# Crystals that contain nickel: elastic constant C44 and volume per atom

Here we turn to 9 crystals that contain nickel, whose elastic constant C44 and volume per atom were calculated with MACE-MPA-0. All calculations were made in MACE 0.3.16, and the table below sets out the results. These calculations do not tell us whether every crystal listed can be made. Some of them have so far existed only on paper.

| crystal | structure | C44 (GPa) | volume per atom (Å³) |
|---|---|---|---|
| Co3Ni3CuPt | P-4m2 | 135.63 | 11.75 |
| Fe2CoNi | I-4m2 | 112.48 | 11.48 |
| Al4Ni3Cu3Ag2 | P3m1 | 33.66 | 13.40 |
| NbNi3 | Cu3Au type | 77.50 | 12.62 |
| MnFeCo2Ni4 | P-4m2 | 134.00 | 11.34 |
| Fe2Co2NiPt | P4mm | 128.51 | 12.24 |
| Al4Co3Ni4 | P3m1 | 44.12 | 12.15 |
| MnNi2Sb | Heusler | 63.38 | 14.11 |
| TiNiSi2 | P4/mmm | 69.78 | 12.54 |

A higher elastic constant C44 mostly goes together with a smaller volume per atom in this table, although some crystals depart from this. Compare NbNi3 with Al4Co3Ni4. The elastic constant C44 is 77.50 GPa for NbNi3 and 44.12 GPa for Al4Co3Ni4, so that of NbNi3 is higher. Even so, the volume per atom of NbNi3, 12.62 Å³, is larger than that of Al4Co3Ni4, 12.15 Å³. It is useful to split the table. The 5 crystals that contain cobalt average 11.79 Å³ in volume per atom, while the others average 13.17 Å³. The largest volume per atom in the table belongs to MnNi2Sb (14.11 Å³), the smallest to MnFeCo2Ni4 (11.34 Å³).